# Calculated formation energy, volume per atom and net spin moment per atom for crystals that contain vanadium

This table holds calculated formation energy, volume per atom and net spin moment per atom for 11 crystals that contain vanadium. The calculations used PBE and were run in VASP. I did not calculate the mean atomic mass. It comes directly from the chemical formula.

```
crystal,structure,mean atomic mass (u),formation energy (eV/atom),volume per atom (Å³),net moment per atom (μB)
Ti4VAl2B3,R-3m,33,-0.37,13.95,0.00
Ba2VFeO6,P4/mmm,48,-2.32,12.83,0.39
Hf2TiVO8,Pm,49,-3.06,18.58,0.08
ZrVP,Pnma,58,-1.13,15.37,0.00
VMnGaCo,P-43m,59,-0.30,11.89,0.03
V6Co8Ni8Ge7,Fm-3m,61,-0.18,12.23,0.13
TiVAs4,Pnnm,66,-0.44,16.79,0.01
VFe10Pd12C6,F-43m,68,0.23,11.90,0.57
V3PbC,Pm-3m,74,0.02,13.84,0.00
VCr2Re9B4,Amm2,117,-0.24,12.07,0.00
Ta3VCu3Pt9,P-6m2,159,-0.44,15.35,0.19
```

Crystals with a larger volume per atom mostly have a lower formation energy. An exception to this is V3PbC. Its volume per atom (13.84 Å³) is larger than that of VMnGaCo (11.89 Å³), yet its formation energy (0.02 eV/atom) is higher than the −0.30 eV/atom of VMnGaCo. Comparing TiVAs4 with Ba2VFeO6 gives another exception, since for TiVAs4 a larger volume per atom (16.79 Å³ against 12.83 Å³) comes together with a formation energy that is higher (−0.44 eV/atom against −2.32 eV/atom).